Using VASP and the r2SCAN method, we computed the density of states near the Fermi level, outward shift of the neighbours, maximum shift of a host atom and defect formation energy for 16 germanium vacancies, and the table gathers them in one place.

```
crystal,crystal structure,defect,DOS within 0.4 eV of the Fermi level (states/eV per atom),mean outward shift of neighbours (Å),max. shift of a host atom (Å),defect formation energy (eV)
In2GeTe4,–,"Ge vacancy, sheet, cell of 27 atoms",0.5,-0.024,0.3,0.725
Si2Ge5Sn,P3m1,"Ge vacancy (next to 3 Si and 1 Sn), cell of 31 atoms",0.2,-0.557,2.4,1.846
Ge3C,P-6m2,"Ge vacancy (site 3 of 3), cell of 31 atoms",0.2,-0.443,0.5,0.321
W2Si3Ge,Amm2,"Ge vacancy, cell of 35 atoms",0.3,-0.053,0.2,1.805
Si4GeC3,Pmm2,"Ge vacancy, cell of 31 atoms",0.1,-0.219,0.4,-0.174
Ta2W2Si5Ge3,Pm,"Ge vacancy (next to 2 Ge, 3 Si, 2 Ta and 3 W), cell of 23 atoms",0.4,-0.033,0.1,2.183
Ge2Sn5C3,P3m1,"Ge vacancy (site 1 of 2), cell of 29 atoms",0.1,-0.364,0.4,-0.858
Si7Ge3Sn2,P3m1,"Ge vacancy (site 1 of 3), cell of 35 atoms",0.1,-0.261,0.6,3.425
Li2CdGe,Heusler,"Ge vacancy, cell of 31 atoms",0.3,0.004,0.1,0.782
Ge9Sn,R3m,"Ge vacancy (site 8 of 9), cell of 29 atoms",0.2,-0.252,0.3,2.800
HfTiSi3Ge,Cm,"Ge vacancy (next to 4 Hf, 2 Si and 2 Ti), cell of 23 atoms",0.3,-0.099,0.4,0.787
Ca2Pd3Ge,R-3m,"Ge vacancy, cell of 23 atoms",0.4,0.022,0.1,2.663
Ti4AlGeC2,P-6m2,"Ge vacancy, cell of 31 atoms",0.5,-0.003,0.1,2.247
PdPt3Si3Ge,Pm,"Ge vacancy, cell of 31 atoms",0.2,-0.038,0.1,0.500
Ge,Pm-3m,"Ge vacancy, cell of 31 atoms",0.4,0.096,0.1,0.541
BaAlGe,P-6m2,"Ge vacancy, cell of 23 atoms",0.6,-0.076,0.1,2.646
```

There is a general tendency in the table for a larger outward shift of the neighbours to go along with a smaller maximum shift of a host atom. Compare the Ge vacancy in In2GeTe4 and the Ge vacancy in BaAlGe: the outward shift of the neighbours is larger for the Ge vacancy in In2GeTe4 (-0.024 Å, against -0.076 Å), while the maximum shift of a host atom is larger (0.3 Å, against 0.1 Å). If we separate the 4 crystals that contain tin from the rest, the mean outward shift of the neighbours comes to -0.359 Å for that group and -0.072 Å for the others. No crystal here exceeds the Ge vacancy in Ge in outward shift of the neighbours, which reaches 0.096 Å, and none falls below the Ge vacancy in Si2Ge5Sn, at -0.557 Å. The defects are neutral, and the energies listed assume that atoms are exchanged with the pure elements.